**A table of crystals of three elements with their effective electron mass, effective hole mass and minimum direct gap**

Calculations with mBJ in VASP give the effective electron mass, effective hole mass and minimum direct gap for the 12 crystals of three elements in the table below. Before these calculations, the structures were relaxed with a different method, r2SCAN. The mean atomic mass is fixed by the composition, so it is given here without any calculation.

```
crystal          structure  electron mass (mₑ)  mean atomic mass (u)  hole mass (mₑ)  minimum direct gap (eV)
CdSnO2              P2_1/m                0.50                  65.8           1.015                     1.71
CdSnO3                Pnma                0.28                  55.8           2.229                     2.77
Mg3TeSe2            P6_3mc                0.27                  59.7           0.665                     2.93
CsIO3                  R3m                0.65                  61.6           1.201                     3.96
AlGa2Sb3                Cm                0.08                  88.6           0.141                     0.92
Zn3Te2S             Cmc2_1                0.19                  80.6           0.451                     2.79
CsZnCl3   cubic perovskite                0.34                  60.9           1.562                     3.87
In4As3P              I-42m                0.06                  89.4           0.141                     0.79
CdSiAs2              I-42d                0.11                  72.6           0.226                     1.46
Cd4TeSe3                Cm                0.17                 101.8           0.445                     1.61
Nb2Pb3O8                C2                1.48                  72.0           1.323                     4.20
Si7PbC8              F-43m                0.43                  31.2           0.590                     2.15
```

The effective electron mass ranges from 0.06 mₑ for In4As3P up to 1.48 mₑ for Nb2Pb3O8. There is a tendency for the minimum direct gap and the effective electron mass to rise together: crystals with a larger minimum direct gap usually have a larger effective electron mass. Mg3TeSe2 and CdSnO2 go against this. Although Mg3TeSe2 has the larger minimum direct gap of the two (2.93 eV and 1.71 eV), its effective electron mass of 0.27 mₑ is smaller than the 0.50 mₑ of CdSnO2. Splitting the table in two, we find a mean effective electron mass of 0.73 mₑ for the 4 crystals that contain oxygen and of 0.21 mₑ for the rest.